Calculated defect formation energy and maximum atomic spin moment of point defects in crystals that contain chlorine

This table holds calculated defect formation energy and maximum atomic spin moment for 14 point defects in crystals that contain chlorine. The method is PBEsol, and the program is VASP.

```
crystal      crystal structure                                                               defect  defect formation energy (eV)  max. spin moment of an atom (μB)
BaClF                   P4/nmm                                          F vacancy, cell of 23 atoms                         6.337                             0.032
CsCl                 rock salt                                    Cl interstitial, cell of 33 atoms                         5.336                             0.321
Cs2AlAgCl6               Fm-3m                                         Cs vacancy, cell of 39 atoms                         5.122                             0.108
Sr3AsCl3                 Pm-3m                                         Cl vacancy, cell of 27 atoms                         4.517                             0.028
KCl                       Immm  Cl vacancy, −1% biaxial strain in the (110) plane, cell of 31 atoms                         4.447                             0.011
Cr3AlCl4O4                   –                    Cr vacancy (6-fold site), sheet, cell of 23 atoms                         3.753                             2.444
MgCdCl4                      –          Cl vacancy (next to 1 Cd and 2 Mg), sheet, cell of 23 atoms                         3.644                             0.245
AlH6ClO4                  C2/c                                    Cu interstitial, cell of 49 atoms                         3.477                             0.235
Cs3P2Cl9                 P-3m1                                          P vacancy, cell of 27 atoms                         3.060                             0.230
FeAsCl                  Pmn2_1                                         As vacancy, cell of 23 atoms                         2.643                             1.927
NaClO4                    Cmcm                                         Cl vacancy, cell of 35 atoms                         2.042                             0.658
Zn3CrAs2Cl2               Cmm2                                         As vacancy, cell of 31 atoms                         1.596                             3.658
CrH12IN4Cl2               C2/m                                   I-on-Cl antisite, cell of 40 atoms                         1.079                             2.857
NaScNCl                    R3m                                  Sc-on-Na antisite, cell of 52 atoms                         0.279                             0.451
```

The largest maximum atomic spin moment belongs to the As vacancy in Zn3CrAs2Cl2 (3.658 μB), the smallest to the Cl vacancy in KCl (0.011 μB). By and large, the crystals with the larger maximum atomic spin moment are those with the lower defect formation energy. Compare the Cl interstitial in CsCl with the Cl vacancy in KCl. With 0.321 μB, the Cl interstitial in CsCl has the larger maximum atomic spin moment (against 0.011 μB), yet its defect formation energy of 5.336 eV is higher than the 4.447 eV of the Cl vacancy in KCl. For the 3 crystals that contain chromium, the mean maximum atomic spin moment comes to 2.986 μB. The remaining crystals give 0.386 μB.

All defects are neutral, with energies referring to atoms exchanged with the pure elements.